### Crystals of two elements: volumes per atom

Below are the volumes per atom of 8 crystals of two elements. They were calculated with RPBE. The program was VASP 6.6.1. Mean atomic mass comes directly from the formula. The calculations do not produce it. Volumes from RPBE tend to be slightly larger than measured ones. As a result, the densities come out slightly too low.

```
crystal   structure  mean atomic mass (u)  volume per atom (Å³)
PtRh      rock salt                   149                  17.6
In3As    Cu3Au type                   105                  26.4
GaAs       wurtzite                    72                  24.5
HfO2       P2_12_12                    70                  11.4
SrCl2      fluorite                    53                  30.9
GaP        wurtzite                    50                  21.4
CuCl       wurtzite                    49                  21.3
Cu2O          Pn-3m                    48                  13.8
```

The volume per atom ranges from 11.4 Å³ for HfO2 to 30.9 Å³ for SrCl2. No clear link between the volume per atom and the mean atomic mass appears in this table.